### Films that contain silicon: calculated surface energy relative to the bulk and H2 and minimum direct gap

Calculated values of the surface energy relative to the bulk and H2 and minimum direct gap are reported for 11 films that contain silicon. GPAW 26.7.0 was used throughout, with PBEsol as the method.

```
crystal        crystal structure              film  surface energy against bulk and H2 (J/m²)  minimum direct gap (eV)
SiGeSn(001)                 C2/m  16.0 Å, H-capped                                      0.574                    0.634
SiGe4Sn(100)                Imm2   8.2 Å, H-capped                                      0.331                    0.721
Si3Ge(100)                  C2/m  19.0 Å, H-capped                                      0.240                    0.735
Si3Ge2Sn(010)               Imm2   6.0 Å, H-capped                                      0.263                    1.011
Si3GeSn2(100)               Imm2   6.1 Å, H-capped                                      0.213                    1.030
Si2Ge3Sn(100)              I-4m2   4.0 Å, H-capped                                      0.288                    1.386
SiGe(100)                   Imm2   5.9 Å, H-capped                                      0.262                    1.397
SiGe2(11-20)                P3m1   5.9 Å, H-capped                                      0.283                    1.430
SiC(110)             zinc blende  20.0 Å, H-capped                                     -0.031                    1.467
Si4GeSn(010)                Imm2   4.0 Å, H-capped                                      0.224                    1.488
Si5Ge(100)                  Imm2   3.9 Å, H-capped                                      0.198                    1.992
```

A tendency for the minimum direct gap to be smaller in crystals whose surface energy relative to the bulk and H2 is higher can be seen in the table. Contrary to this tendency, Si2Ge3Sn(100) has a higher surface energy relative to the bulk and H2 than Si3Ge(100) (0.288 J/m² against 0.240 J/m²), while its minimum direct gap is larger (1.386 eV against 0.735 eV).